**Gap between filled and empty levels and maximum atomic spin moment computed for boron-doped crystals that contain oxygen**

The following table gives calculated gap between filled and empty levels and maximum atomic spin moment for 6 boron-doped crystals that contain oxygen. The calculations used HSE06@PBE and were carried out with GPAW 26.7.0. The crystal structures were relaxed beforehand with PBE.

```
crystal    crystal structure                     defect  gap between filled and empty levels (eV)  max. spin moment of an atom (μB)
ZrHfSi2O8              I-4m2  B-doped, cell of 48 atoms                                      0.96                               0.1
GeO2                P4_12_12  B-doped, cell of 24 atoms                                      1.36                               0.2
SiGeO4                  P2_1  B-doped, cell of 24 atoms                                      1.16                               0.2
SiO2                      P1  B-doped, cell of 48 atoms                                      1.61                               0.2
Si3GeO8                  P-4  B-doped, cell of 24 atoms                                      1.96                               0.3
Li2Si2O5                Ccc2  B-doped, cell of 36 atoms                                      1.87                               0.3
```

The gap between filled and empty levels ranges from 0.96 eV for B-doped ZrHfSi2O8 to 1.96 eV for B-doped Si3GeO8. As a tendency, the maximum atomic spin moment is larger for crystals whose gap between filled and empty levels is larger.